Log entry, crystals that contain oxygen: Young's modulus, longitudinal speed of sound, formation energy and Poisson's ratio

We ran SevenNet-0 calculations in SevenNet 0.13.0 on 11 crystals that contain oxygen and collected their Young's modulus, longitudinal speed of sound, formation energy and Poisson's ratio in the table below.

```
crystal,structure,Young's modulus (GPa),longitudinal speed of sound (km/s),formation energy (eV/atom),Poisson's ratio
YBiO3,P-3m1,89,4.7,-2.3456,0.384
LaYGa2O6,P-3m1,137,6.2,-2.6820,0.349
AlInO3,R-3c,161,6.4,-2.2148,0.344
SnO2,Pbca,164,6.1,-1.6382,0.317
Hf3NbO8,Cmmm,256,6.1,-3.1860,0.314
NaLaHf2O6,P4/mmm,206,6.1,-3.2905,0.299
Na2CuGe2O6,P2_1/c,45,4.1,-1.5634,0.293
Li7HfO6,R3,106,5.9,-2.1526,0.270
Ti2N2O,Cmc2_1,61,5.2,-1.8571,0.264
Na2NbSbO6,Fm-3m,242,8.0,-2.0007,0.260
Ba4HfSn3O12,Im-3m,213,6.0,-2.5400,0.251
```

Of all the entries, YBiO3 has the highest Poisson's ratio, at 0.384, and Ba4HfSn3O12 has the lowest, at 0.251. In this table, the formation energy and the Poisson's ratio show no clear relation to each other.